Data set of crystals of four elements with density, mean nearest-neighbour distance and shear modulus

Each row holds one of 9 crystals of four elements, together with its density, mean nearest-neighbour distance and shear modulus. The values come from PET-OMat-S+D3(BJ) calculations run in UPET.

| crystal | structure | density (g/cm³) | mean nearest-neighbour distance (Å) | shear modulus (GPa) |
|---|---|---|---|---|
| Mg3Si2SnN6 | P31m | 3.9 | 1.843 | 74.5 |
| Al4GaSb4As | Cm | 4.4 | 2.581 | 30.7 |
| Ga2Cu2SeS3 | Pc | 4.8 | 2.294 | 33.0 |
| Cd5TeSeS3 | Imm2 | 5.2 | 2.598 | 14.7 |
| AlGa2In3N6 | P3m1 | 6.1 | 1.998 | 71.3 |
| Bi2Sb2Se3S3 | R3m | 6.3 | 2.783 | 16.9 |
| ScAlIn2N4 | P2/m | 6.6 | 2.183 | 111.7 |
| SrBiIO2 | Cmcm | 6.6 | 2.545 | 25.2 |
| TaCu3TeSe3 | R3m | 6.8 | 2.447 | 23.7 |

- Sorting by shear modulus brings out a trend: the mean nearest-neighbour distance is mostly smaller where the shear modulus is higher, even if not in every case.
- One exception is Al4GaSb4As: its shear modulus is higher than that of TaCu3TeSe3 (30.7 GPa against 23.7 GPa), yet its mean nearest-neighbour distance is larger, at 2.581 Å against 2.447 Å.
- For the crystals that contain nitrogen, 3 in number, the mean shear modulus is 85.8 GPa. The rest come to 24.0 GPa.